Table of minimum optical phonon frequency, linear thermal expansion coefficient at 300 K and Poisson's ratio: crystals of space group I4_1md

This table holds minimum optical phonon frequency, linear thermal expansion coefficient at 300 K and Poisson's ratio of 12 crystals of space group I4_1md. Each value is a PET-OMAD-S result from UPET.

```
crystal  min. optical phonon at Γ (cm⁻¹)  linear thermal expansion at 300 K (×10⁻⁶/K)  Poisson's ratio
NbN                                187.3                                         5.42           0.2411
WP                                 113.3                                         5.45           0.3251
TaN                                136.3                                         5.71           0.2418
TaP                                134.7                                         5.86           0.2720
MoP                                143.4                                         6.07           0.3204
WAs                                100.6                                         6.33           0.3441
MoAs                               119.4                                         6.68           0.3377
TaAs                               121.1                                         6.69           0.2815
NbP                                169.9                                         6.83           0.2758
NbAs                               139.1                                         7.63           0.2913
LaAlSi                              95.5                                        11.76           0.2645
LaAlGe                              57.7                                        16.53           0.2645
```

WAs has the highest Poisson's ratio in the table, 0.3441. NbN has the lowest, 0.2411. In this table, Poisson's ratio and minimum optical phonon frequency show no clear relation. Only one element changes in the series NbN 0.2411, NbP 0.2758, NbAs 0.2913. The Poisson's ratio rises at every step down the group.